This memo covers 8 crystals that contain lead. Their formation energy, electronic permittivity, Poisson's ratio and Young's modulus come from PBEsol calculations run in VASP and are given in the table that follows.

| crystal | structure | formation energy (eV/atom) | electronic relative permittivity | Poisson's ratio | Young's modulus (GPa) |
|---|---|---|---|---|---|
| BaTaAlPbO6 | F-43m | −2.716 | 5.7 | 0.2644 | 257 |
| Ba2ZrPbO6 | Fm-3m | −2.602 | 5.2 | 0.2656 | 202 |
| HfTiPb2O6 | Fm-3m | −2.517 | 7.5 | 0.3205 | 200 |
| ScTaPb2O6 | Amm2 | −2.437 | 6.2 | 0.3078 | 140 |
| Ti2SnPbO6 | I4mm | −2.406 | 6.9 | 0.2673 | 102 |
| Sr3PbF8 | Pm-3m | −3.566 | 2.6 | 0.3148 | 83 |
| Pb2SeSO6 | Pm | −1.248 | 4.7 | 0.3384 | 54 |
| Mg3PbSe4 | P-43m | −0.938 | 6.0 | 0.4491 | 13 |

In most rows, a higher Young's modulus is paired with a lower Poisson's ratio. Treat this as a tendency, not a rule. When HfTiPb2O6 and Ti2SnPbO6 are compared, the tendency is reversed: HfTiPb2O6 has the higher Young's modulus, 200 GPa against 102 GPa, yet its Poisson's ratio is higher, 0.3205 against 0.2673. The Poisson's ratio spans a range from 0.2644 for BaTaAlPbO6 up to 0.4491 for Mg3PbSe4.